Listed below are 16 films with (010) faces together with their ionisation energy and band gap. These quantities were computed with r2SCAN, and the calculations were run in VASP 6.6.1. The calculations rest on crystal structures obtained beforehand by relaxation with PBEsol.

| crystal | crystal structure | film | ionisation energy (eV) | band gap (eV) |
|---|---|---|---|---|
| AlHO2(010) | Pnma | 4.3 Å | 8.87 | 4.6 |
| SiGeO4(010) | P2_1/c | 8.7 Å | 8.97 | 3.6 |
| ZrHfO4(010) | Pmmn | 8.9 Å | 5.30 | 3.5 |
| Mg3Se2S(010) | Cmc2_1 | 10.8 Å | 6.51 | 3.4 |
| Si2N2O(010) | Cmc2_1 | 5.5 Å | 6.62 | 3.1 |
| Cd5Te4Se(010) | R3m | 4.5 Å | 5.62 | 2.4 |
| Ge3Sn(010) | P2_1/m | 6.2 Å, H-capped | 5.14 | 2.0 |
| Y2AlGaN4(010) | Cm | 5.2 Å | 3.80 | 1.5 |
| In2IBr(010) | Amm2 | 11.6 Å | 5.02 | 1.5 |
| Ga2HgSe2(010) | C2/m | 3.7 Å | 5.23 | 1.5 |
| Ta2O5(010) | – | 13 Å, O at the surface | 5.86 | 1.3 |
| Pb3TeSe2(010) | P2_1/m | 8.8 Å | 4.89 | 1.2 |
| Al2GaSb3(010) | Imm2 | 19.6 Å | 4.91 | 0.9 |
| SnS(010) | Pnma | 6.0 Å | 5.01 | 0.8 |
| Ge5Te4S(010) | Cm | 6.1 Å | 4.84 | 0.6 |
| Pb6SeS5(010) | C2/m | 18.9 Å | 4.26 | 0.3 |

Crystals with a higher ionisation energy generally have a larger band gap as well, although the relation is not strict. SnS(010) and Y2AlGaN4(010) do not follow the tendency. The ionisation energy is 5.01 eV for SnS(010) and 3.80 eV for Y2AlGaN4(010), so higher for SnS(010), while the band gap of SnS(010) (0.8 eV) is smaller than that of Y2AlGaN4(010) (1.5 eV). Of all the entries, AlHO2(010) shows the largest band gap (4.6 eV), while Pb6SeS5(010) shows the smallest band gap (0.3 eV).